The table lists the distance to the site's neighbours, density of states near the Fermi level and change in volume per atom of 10 point defects in crystals that contain rhenium, as calculated with PBEsol in Quantum ESPRESSO 7.5.

```
crystal	crystal structure	defect	mean distance to neighbours (Å)	DOS within 0.4 eV of the Fermi level (states/eV per atom)	change in volume (%)
Sr2VReO6	Fm-3m	16.7% N	1.85	0.342	-0.1
Re	hcp	Mo-doped, cell of 36 atoms	2.76	0.847	0.2
RuRe2B2	P4/mbm	12.5% W	2.64	0.575	0.4
HfReSi	P-62m	11.1% Ga	2.70	0.369	0.5
ReB2	P6_3/mmc	25% Mo	2.29	0.266	0.9
Re2C	P6_3/mmc	S-doped, cell of 24 atoms	2.26	0.275	2.7
ReO3	ReO3 type	25% Ta	1.95	0.189	2.9
Ti2ReB2	P4/mbm	25% F	1.99	0.308	3.8
CsGaRe2O6	P4/mmm	Sb-doped, cell of 30 atoms	2.22	0.389	4.7
ReWO6	P4/mmm	16.7% Cl	2.34	0.399	21.3
```

The distance to the site's neighbours and the change in volume per atom do not appear to be related in any clear way here. ReWO6 with 16.7% Cl shows the largest change in volume per atom of the table and Sr2VReO6 with 16.7% N the smallest.